# Crystals of space group P222: formation energy, lattice parameter c, lattice parameter b and mean nearest-neighbour distance

The numbers below are calculated, not measured: formation energy, lattice parameter c, lattice parameter b and mean nearest-neighbour distance for 8 crystals of space group P222, obtained with MACE-MPA-0 in MACE 0.3.16.

```
crystal    formation energy (eV/atom)  c (Å)  b (Å)  mean nearest-neighbour distance (Å)
ScInCdSe4                       -0.88   6.02  5.960                                2.623
LiCuHgI4                        -0.67   6.40  6.413                                2.700
GaInCdS4                        -0.63   5.88  5.636                                2.382
GaInCdSe4                       -0.60   6.08  5.870                                2.530
GaInCdTe4                       -0.41   6.44  6.285                                2.741
CuAgHgI4                        -0.41   6.52  6.394                                2.709
CsYCdN2                         -0.23   7.02  6.195                                2.531
RbYCdN2                         -0.22   6.72  6.195                                2.506
```

On the whole, lattice parameter c and formation energy rise together here. Where the lattice parameter c is larger, the formation energy is usually higher as well. For ScInCdSe4 and GaInCdS4, the lattice parameter c is 6.02 Å and 5.88 Å, and the formation energy is -0.88 eV/atom and -0.63 eV/atom. Here the crystal with the larger lattice parameter c has the lower formation energy, against the tendency. The mean formation energy is -0.63 eV/atom for the 4 crystals that contain indium and -0.38 eV/atom for all the others.